Below are the elastic constant C33 and elastic constant C11 of 6 crystals that contain rhodium. All values were calculated at the PET-OMat-S level with UPET 0.3.1.

```
crystal	C33 (GPa)	C11 (GPa)
Al4Co2RhRu (I4/mmm)	327.5	337
CoCuRhMo (I-4m2)	282.9	286
Ni3Ag4Rh (R3m)	215.2	224
Ti3Al3RhRu5 (P4mm)	353.5	343
Al6CoRh (P-6m2)	253.7	210
Li2ScTaRh4 (R-3m)	220.8	216
```

At the upper end of the elastic constant C33 values is Ti3Al3RhRu5 with 353.5 GPa. At the lower end is Ni3Ag4Rh with 215.2 GPa. As a rule, though not without exceptions, a higher elastic constant C11 goes together with a higher elastic constant C33 in this table. One departure from the trend: Ni3Ag4Rh has a higher elastic constant C11 than Al6CoRh (224 GPa versus 210 GPa), while its elastic constant C33 is lower (215.2 GPa versus 253.7 GPa). For the 3 crystals that contain aluminium, the elastic constant C33 averages 311.6 GPa. The remaining crystals average 239.6 GPa.